Comparing minimum direct gap, mean nearest-neighbour distance and formation energy across crystals that contain zirconium

Below are 8 crystals that contain zirconium. Their minimum direct gap, mean nearest-neighbour distance and formation energy come from calculations with AM05, run in VASP 6.6.1.

| crystal | structure | minimum direct gap (eV) | mean nearest-neighbour distance (Å) | formation energy (eV/atom) |
|---|---|---|---|---|
| Zr4PdPt3Ge4 | P-43m | 1.008 | 2.64 | -0.961 |
| ZrS2 | Pca2_1 | 1.137 | 2.51 | -1.416 |
| ZrSn3S8 | R-3m | 0.730 | 2.57 | -0.597 |
| ZrSiC2 | P6_3mc | 0.649 | 1.95 | 0.025 |
| ZrHf3Se8 | P-42m | 0.373 | 2.64 | -1.030 |
| ZrSiC2 | R3m | 0.979 | 1.97 | 0.054 |
| ZrC | zinc blende | 0.496 | 2.19 | -0.185 |
| ZrPdGe | half-Heusler | 1.237 | 2.64 | -0.805 |

For the formation energy, the two ends of the range are ZrSiC2 (R3m) and ZrS2. ZrSiC2 (R3m) sits at the top with 0.054 eV/atom, and ZrS2 sits at the bottom with -1.416 eV/atom. On the whole, a larger mean nearest-neighbour distance goes with a lower formation energy in this table. A few crystals may not follow this. ZrPdGe and ZrS2 go against this tendency. ZrPdGe has the larger mean nearest-neighbour distance of the two (2.64 Å and 2.51 Å), but its formation energy of -0.805 eV/atom is higher than that of ZrS2, which is -1.416 eV/atom. Of the crystals in the table, 3 contain carbon. These have a mean formation energy of -0.035 eV/atom. The other crystals have a mean of -0.962 eV/atom.